12 point defects in crystals that contain cobalt listed. Their distance to the site's neighbours, density of states near the Fermi level and change in volume per atom were calculated with r2SCAN+rVV10, run in the unnamed plane-wave code.

```
crystal      crystal structure                      defect  mean distance to neighbours (Å)  DOS within 0.4 eV of the Fermi level (states/eV per atom)  change in volume (%)
CoNiSiGe                Pmn2_1                      25% Ga                             2.61                                                      0.332                 4.356
Co                         fcc  Hf-doped, cell of 27 atoms                             2.57                                                      0.759                 3.195
TiCo2              cubic Laves  Ir-doped, cell of 24 atoms                             2.41                                                      1.310                 2.069
FeCo2Ge                Heusler  Sn-doped, cell of 32 atoms                             2.54                                                      0.257                 1.786
AlFeCo2                Heusler  Mn-doped, cell of 32 atoms                             2.52                                                      0.290                 1.495
Al3Co                   P4/mmm  Zn-doped, cell of 32 atoms                             2.61                                                      0.432                 1.141
TaAlCoRu                  P4mm  Au-doped, cell of 32 atoms                             2.87                                                      0.589                 0.918
CoRh                      R-3m  Ag-doped, cell of 32 atoms                             2.65                                                      0.954                 0.864
Co3CuN                   Pm-3m   B-doped, cell of 40 atoms                             1.88                                                      0.526                 0.820
Co5NiS8                  F-43m  Cu-doped, cell of 56 atoms                             2.21                                                      0.564                 0.521
Ti4Co7Ge6                Im-3m  As-doped, cell of 34 atoms                             2.34                                                      0.778                 0.059
CoNi3Si2Ge2                 Pm                      25% Ga                             2.40                                                      0.292                −0.168
```

Sorting by density of states near the Fermi level says little about change in volume per atom here. For density of states near the Fermi level, Ir-doped TiCo2 is at the top with 1.310 states/eV per atom and Sn-doped FeCo2Ge at the bottom with 0.257 states/eV per atom.